### Table of volume per atom, birefringence, minimum direct gap and refractive index for crystals that contain phosphorus

Here are the volume per atom, birefringence, minimum direct gap and refractive index of 6 crystals that contain phosphorus, as obtained from PBEsol calculations with VASP.

| crystal | structure | volume per atom (Å³) | birefringence, extraordinary less ordinary index | minimum direct gap (eV) | long-wavelength refractive index |
|---|---|---|---|---|---|
| Li3PO4 | I-42m | 9.62 | 0.01 | 6.508 | 1.61 |
| TaPO5 | P4/nmm | 11.90 | 0.08 | 4.163 | 2.03 |
| B3AsP2 | P3m1 | 12.23 | 0.01 | 2.581 | 3.09 |
| BaLaPbPO6 | F-43m | 13.46 | 0.00 | 2.816 | 2.40 |
| Rb2BaMgP2O8 | P-3m1 | 13.81 | 0.00 | 5.430 | 1.73 |
| ScCdPS | R3m | 25.00 | 0.14 | 2.051 | 2.71 |

The minimum direct gap and the refractive index tend to move in opposite directions in this table. B3AsP2 has a larger minimum direct gap than ScCdPS (2.581 eV vs. 2.051 eV), yet the refractive index of B3AsP2 is higher: 3.09 vs. 2.71. The minimum direct gap ranges from 2.051 eV for ScCdPS up to 6.508 eV for Li3PO4.